### A table of crystals that contain zirconium with volume per atom, formation energy and density

Here are 15 crystals that contain zirconium. We calculated their volume per atom, formation energy and density with PBE+D3(BJ), using VASP. The mean atomic mass isn't a calculated result. It follows straight from the formula.

| crystal | volume per atom (Å³) | mean atomic mass (u) | formation energy (eV/atom) | density (g/cm³) |
|---|---|---|---|---|
| ZrHfSn2Se2S6 (P3m1) | 22.968 | 71.5 | -1.015 | 5.17 |
| ZrHfTa2Se8 (P2/m) | 22.478 | 105.3 | -1.035 | 7.78 |
| Zr3SnSe6S2 (Pm) | 24.177 | 77.5 | -1.131 | 5.32 |
| ZrMoTe2Se2 (Pm) | 23.784 | 100.1 | -0.622 | 6.99 |
| ZrHfNbTe6 (P3m1) | 27.030 | 125.4 | -0.689 | 7.70 |
| ZrSe2 (fluorite) | 23.146 | 83.1 | -1.043 | 5.96 |
| ZrSnSe2S2 (Pm) | 24.041 | 72.0 | -0.913 | 4.97 |
| Zr2TiSe2S4 (P-3m1) | 21.365 | 57.4 | -1.436 | 4.46 |
| Zr2TiMoSe8 (P2/m) | 21.763 | 79.8 | -1.012 | 6.09 |
| ZrTi2SnTe8 (C2/m) | 28.072 | 110.5 | -0.544 | 6.54 |
| ZrHfTi2S8 (P3m1) | 19.890 | 51.8 | -1.517 | 4.33 |
| ZrHfS4 (P-3m1) | 21.643 | 66.3 | -1.679 | 5.09 |
| Zr3Se2S4 (P-1) | 22.763 | 62.2 | -1.554 | 4.54 |
| ZrPbI2O2 (P4mm) | 23.207 | 97.4 | -1.916 | 6.97 |
| ZrSnSe3S (P3m1) | 24.433 | 79.8 | -0.927 | 5.42 |

The density runs from 4.33 g/cm³ for ZrHfTi2S8 up to 7.78 g/cm³ for ZrHfTa2Se8. Put the mean atomic mass next to the density. Mostly, when one goes up, so does the other. Here's an exception. The mean atomic mass of ZrTi2SnTe8, 110.5 u, is higher than the 100.1 u of ZrMoTe2Se2. Even so, the density of ZrTi2SnTe8 is lower: 6.54 g/cm³, where ZrMoTe2Se2 has 6.99 g/cm³. Why is ZrTi2SnTe8 less dense than ZrMoTe2Se2? Its atoms are heavier, after all. The answer is space. Each atom in ZrTi2SnTe8 takes 28.072 Å³, against 23.784 Å³ in ZrMoTe2Se2. Density is mean atomic mass over volume per atom. So the extra room wins. Mean density: 4.91 g/cm³ for the 8 crystals that contain sulfur, 6.86 g/cm³ for the others. We cannot tell from these calculations whether each crystal can actually be made. Some exist only on paper.